The table gives calculated electron affinity, minimum direct gap and ionisation energy for 7 films that contain cadmium. The calculations were done in GPAW 26.7.0 at the WC level. For the crystal structures we relied on a previous relaxation done with PBE.

```
crystal           crystal structure    film  electron affinity (eV)  minimum direct gap (eV)  ionisation energy (eV)
Cd2SeS(11-20)                   R3m   4.3 Å                    3.95                    1.970                   5.920
CdSe(110)               zinc blende   8.8 Å                    4.44                    1.337                   5.776
Cd2HgSeS2(11-20)               P3m1   6.4 Å                    4.45                    1.287                   5.742
MgZn2CdTe4(010)                  Cm   6.7 Å                    3.59                    1.804                   5.390
CdTe(10-10)                wurtzite   8.1 Å                    4.05                    1.329                   5.382
CdSiN2(11-20)                   R3m   9.5 Å                    4.75                    0.375                   5.087
SrCd2P2(0001)                 P-3m1  14.6 Å                    3.67                    0.602                   4.268
```

Most of the time, the crystals whose ionisation energy is higher are also the ones whose minimum direct gap is larger. This does not hold for CdSe(110) and MgZn2CdTe4(010), though: the ionisation energy of CdSe(110) is higher (5.776 eV compared with 5.390 eV), yet its minimum direct gap is smaller than that of MgZn2CdTe4(010) (1.337 eV compared with 1.804 eV). Of all the crystals in the table, Cd2SeS(11-20) has the largest minimum direct gap (1.970 eV) and CdSiN2(11-20) the smallest (0.375 eV).